**Calculated electron affinity, ionisation energy, band gap and net spin moment per atom of films that contain gadolinium**

The table lists the electron affinity, ionisation energy, band gap and net spin moment per atom of 15 films that contain gadolinium. All values were calculated with PBEsol in VASP 6.6.1.

\begin{tabular}{lrrrrrr}
\hline
crystal & crystal structure & film & electron affinity (eV) & ionisation energy (eV) & band gap (eV) & net moment per atom (μB) \\
\hline
Gd2O3(0001) & – & 12 Å, O at the surface & 2.8 & 5.84 & 3.0 & 2.8 \\
KGdS2(11-20) & R-3m & 4.0 Å & 2.9 & 5.06 & 2.1 & 1.8 \\
GdScO3(001) & Pnma & 10.9 Å & 2.7 & 5.58 & 2.9 & 1.4 \\
GdY2N3(11-20) & P-3m1 & 6.9 Å & 1.9 & 2.60 & 0.7 & 1.2 \\
Gd2SeO2(11-20) & P-3m1 & 5.8 Å & 2.8 & 4.10 & 1.3 & 2.8 \\
GdN(110) & rock salt & 7.0 Å & 1.9 & 2.17 & 0.2 & 3.5 \\
LaGdO3(11-20) & – & 7 Å, La at the surface & 1.1 & 3.66 & 2.5 & 1.4 \\
NaGdSeS(11-20) & R3m & 6.1 Å & 3.6 & 4.36 & 0.8 & 1.8 \\
RbGdS2(11-20) & R-3m & 8.1 Å & 2.7 & 4.38 & 1.7 & 1.8 \\
KGdO2(11-20) & R-3m & 5.2 Å & 1.6 & 3.07 & 1.4 & 1.8 \\
GdCl3(0001) & P6\_3/m & 4.0 Å & 5.3 & 8.15 & 2.8 & 1.8 \\
RbGdSe2(11-20) & R-3m & 8.4 Å & 3.1 & 4.40 & 1.3 & 1.8 \\
GdGa2InO6(100) & – & 13 Å, Gd at the surface & 4.3 & 5.93 & 1.7 & 0.7 \\
GdNbO4(101) & I4\_1/a & 14.2 Å & 2.5 & 5.42 & 2.9 & 1.2 \\
Gd2SO2(0001) & – & 12 Å, S at the surface & 5.6 & 7.26 & 1.7 & 2.8 \\
\hline
\end{tabular}

At one end of the band gap column stands Gd2O3(0001) with 3.0 eV. At the other end stands GdN(110) with 0.2 eV. In most pairs of crystals, the one with the higher ionisation energy also has the larger band gap. Compare RbGdSe2(11-20) with LaGdO3(11-20). With 4.40 eV against 3.66 eV, RbGdSe2(11-20) has the higher ionisation energy. Its band gap, however, is smaller, at 1.3 eV against 2.5 eV. With 5.84 eV and 5.93 eV, Gd2O3(0001) and GdGa2InO6(100) have almost equal ionisation energies. Their band gaps, 3.0 eV and 1.7 eV, are clearly apart.